**Calculated maximum zone-centre phonon frequency without LO shift and volume per atom for crystals of 5 elements**

VASP was used to calculate maximum zone-centre phonon frequency without LO shift and volume per atom at the PBEsol level for 12 crystals of 5 elements, and the table reports the values obtained. These results do not establish that all listed crystals can be made, and some of them exist only on paper.

```
crystal               max. phonon at Γ, no LO shift (cm⁻¹)  volume per atom (Å³)
InCdAgSiSe4 (I-4)                                      228                  28.0
CaMg2ZnCd2Se6 (Cm)                                     296                  27.5
GaIn3Sb2AsP (Pmm2)                                     298                  29.1
ZnAu2SnSe3S (Cm)                                       300                  24.4
Na2CdSnSe3S (Cm)                                       320                  29.2
Al2Ga3SbAs3N3 (P31m)                                   635                  16.9
BaSrZrPbO6 (F-43m)                                     772                  14.9
SrZrTiPbO6 (Pmm2)                                      786                  13.3
SrZrTiSnO6 (F-43m)                                     840                  12.9
NaLiMoSnO6 (R3)                                        850                  11.2
NaLiAsPN4 (I-4)                                        946                  10.9
Cs2LiIrC6N6 (Fm-3m)                                   2224                  19.1
```

Crystals with a larger volume per atom mostly have a lower maximum zone-centre phonon frequency without LO shift. Na2CdSnSe3S and CaMg2ZnCd2Se6 deviate from this tendency. Na2CdSnSe3S has the larger volume per atom of the two (29.2 Å³ against 27.5 Å³), yet its maximum zone-centre phonon frequency without LO shift is higher than that of CaMg2ZnCd2Se6 (320 cm⁻¹ against 296 cm⁻¹). The highest maximum zone-centre phonon frequency without LO shift in the table belongs to Cs2LiIrC6N6 (2224 cm⁻¹), the lowest to InCdAgSiSe4 (228 cm⁻¹). Splitting the table into the 3 crystals that contain lithium and the remainder gives mean maximum zone-centre phonon frequencies without LO shift of 1340 cm⁻¹ and 497 cm⁻¹, respectively.